We calculate the mean nearest-neighbour distance and lattice parameter b of 8 crystals of space group I2_12_12_1 that contain phosphorus with SevenNet-l3i5, using SevenNet, and collect the values in the table below.

```
crystal	mean nearest-neighbour distance (Å)	b (Å)
ZnGeSbP	2.4655	5.8560
ZnSiSbP	2.4082	5.7954
PNO	1.5846	4.8489
AlGaAsP	2.4036	5.6225
GaInAsP	2.4806	5.8448
ZnGeAsP	2.4042	5.6438
AlInAsP	2.4714	5.8538
ZnSnSbP	2.5281	6.0404
```

Ranking the crystals by lattice parameter b and by mean nearest-neighbour distance gives broadly similar orders, with a larger lattice parameter b usually meaning a larger mean nearest-neighbour distance. The tendency does not hold between ZnGeSbP and GaInAsP: the lattice parameter b is 5.8560 Å for ZnGeSbP and 5.8448 Å for GaInAsP, but the mean nearest-neighbour distance is 2.4655 Å for ZnGeSbP and 2.4806 Å for GaInAsP, so ZnGeSbP has the smaller mean nearest-neighbour distance. In the series ZnSiSbP 2.4082 Å, ZnGeSbP 2.4655 Å, ZnSnSbP 2.5281 Å, one element moves down its group from entry to entry, and the mean nearest-neighbour distance increases every time.